# Worked example with nitrogen vacancies and their density of states near the Fermi level and outward shift of the neighbours

We calculated the density of states near the Fermi level and outward shift of the neighbours for 7 nitrogen vacancies and collected the results in the table below. The method was PBE, and the program was VASP.

| crystal | crystal structure | defect | DOS within 0.4 eV of the Fermi level (states/eV per atom) | mean outward shift of neighbours (Å) |
|---|---|---|---|---|
| TiN | rock salt | N vacancy, cell of 31 atoms | 0.43 | 0.087 |
| VMoN2 | P-3m1 | N vacancy, cell of 35 atoms | 0.49 | 0.049 |
| VWN2 | P6_3/mmc | N vacancy, cell of 31 atoms | 0.37 | 0.027 |
| ZrN | I4/mmm | N vacancy, −3% biaxial strain in the (001) plane, cell of 31 atoms | 0.34 | 0.026 |
| Nb3Mo5N8 | Pmm2 | N vacancy (site 1 of 4), cell of 31 atoms | 0.37 | 0.012 |
| TaNbN2 | P-3m1 | N vacancy (next to 6 Nb), +1.2% biaxial strain in the (0001) plane, cell of 31 atoms | 0.35 | -0.007 |
| TaN | NiAs type | N vacancy, cell of 35 atoms | 0.24 | -0.013 |

The density of states near the Fermi level and the outward shift of the neighbours tended to move together. Crystals whose density of states near the Fermi level was higher mostly had an outward shift of the neighbours that was larger. Not all crystals followed this. Compared with the N vacancy in TiN, the N vacancy in VMoN2 had a higher density of states near the Fermi level, 0.49 states/eV per atom against 0.43 states/eV per atom, and still a smaller outward shift of the neighbours, 0.049 Å against 0.087 Å. The highest density of states near the Fermi level in the table belonged to the N vacancy in VMoN2, with 0.49 states/eV per atom, and the lowest to the N vacancy in TaN, with 0.24 states/eV per atom.